# Summary of density, mean nearest-neighbour distance and band gap in crystals of three elements

Using ABINIT with RPBE, we computed the density, mean nearest-neighbour distance and band gap of 14 crystals of three elements. The table summarizes the results. The mean atomic mass is not a calculated result but follows from the formula.

| crystal | structure | density (g/cm³) | mean nearest-neighbour distance (Å) | band gap (eV) | mean atomic mass (u) |
|---|---|---|---|---|---|
| B2PN | P3m1 | 3.1 | 1.703 | 0.62 | 16.7 |
| Al2PN | P3m1 | 2.7 | 2.041 | 0.00 | 24.7 |
| ScAlN2 | P-6m2 | 3.4 | 2.053 | 1.68 | 25.0 |
| YTaO4 | P-4m2 | 7.7 | 2.104 | 2.50 | 55.6 |
| YAlN2 | P-6m2 | 4.1 | 2.179 | 0.28 | 36.0 |
| SrMgF4 | P4/mmm | 3.7 | 2.337 | 5.83 | 31.3 |
| Al4AsP3 | P-43m | 2.6 | 2.417 | 1.43 | 34.5 |
| Al2AsP | P-4m2 | 2.9 | 2.434 | 1.39 | 40.0 |
| Al4As3P | P-43m | 3.2 | 2.451 | 1.50 | 45.5 |
| Ni2SeS | P-6m2 | 6.3 | 2.457 | 0.00 | 57.1 |
| Si2GeSn | R3m | 4.0 | 2.504 | 0.00 | 61.9 |
| TiPtSi | half-Heusler | 8.6 | 2.567 | 0.87 | 90.3 |
| TaSiGe | I4mm | 9.8 | 2.746 | 0.00 | 93.9 |
| SrMgBr4 | P4/mmm | 3.7 | 3.101 | 2.02 | 71.9 |

Of all entries, TaSiGe has the highest density, at 9.8 g/cm³, and Al4AsP3 the lowest, at 2.6 g/cm³. Looking across the table, mean atomic mass and density mostly move together, a higher mean atomic mass usually meaning a higher density. Compare Al4AsP3 and B2PN: Al4AsP3 has the higher mean atomic mass, 34.5 u against 16.7 u, yet its density of 2.6 g/cm³ is lower than the 3.1 g/cm³ found for B2PN. Al4AsP3 is the less dense of the two even though its atoms are heavier. The reason is that they take up more room, 21.912 Å³ per atom against 8.903 Å³ for B2PN. The 3 crystals that contain silicon have a mean density of 7.5 g/cm³, the others 3.9 g/cm³.

Compared with measurement, band gaps from RPBE are usually too small. Volumes calculated with RPBE tend to be slightly larger than measured ones, which makes the densities slightly too low.